**The bulk modulus and maximum zone-centre phonon frequency without LO shift of crystals that contain gadolinium**

For each of 10 crystals that contain gadolinium, the table gives the bulk modulus and maximum zone-centre phonon frequency without LO shift, computed with MACE-MPA-0 using the MACE code.

```
crystal            bulk modulus (GPa)  max. phonon at Γ, no LO shift (cm⁻¹)
GdTlTeSe (R3m)                  29.80                                 134.8
LaGd3S6 (P3m1)                  65.40                                 273.2
GdAuSb2 (P4/nmm)                70.66                                 128.2
LaGd3O6 (Pm)                   116.37                                 535.2
GdGaO3 (R3c)                   121.02                                 664.4
GdCo2SiGe (I4mm)               129.03                                 354.9
GdTiSO2 (P4/mmm)               132.16                                 448.9
CeGdCuO4 (Cmcm)                146.35                                 527.9
GdYCuO4 (Cmcm)                 150.63                                 562.7
KGdSn2O6 (P4/mmm)              151.59                                 725.6
```

No crystal in the table has a bulk modulus above that of KGdSn2O6, which comes to 151.59 GPa, and none falls below that of GdTlTeSe, at 29.80 GPa. The bulk modulus and the maximum zone-centre phonon frequency without LO shift move together for most of these crystals, a higher bulk modulus generally coming with a higher maximum zone-centre phonon frequency without LO shift. The trend is not without exceptions. The bulk modulus of CeGdCuO4 is higher than that of GdGaO3, 146.35 GPa compared with 121.02 GPa, but the maximum zone-centre phonon frequency without LO shift of CeGdCuO4 is lower: 527.9 cm⁻¹ against 664.4 cm⁻¹. A further exception comes from GdCo2SiGe and LaGd3O6. The bulk modulus of GdCo2SiGe is higher, 129.03 GPa compared with 116.37 GPa, but its maximum zone-centre phonon frequency without LO shift of 354.9 cm⁻¹ is lower than the 535.2 cm⁻¹ found for LaGd3O6. Among the 6 crystals that contain oxygen, the mean bulk modulus comes to 136.35 GPa, whereas the other crystals average 73.72 GPa.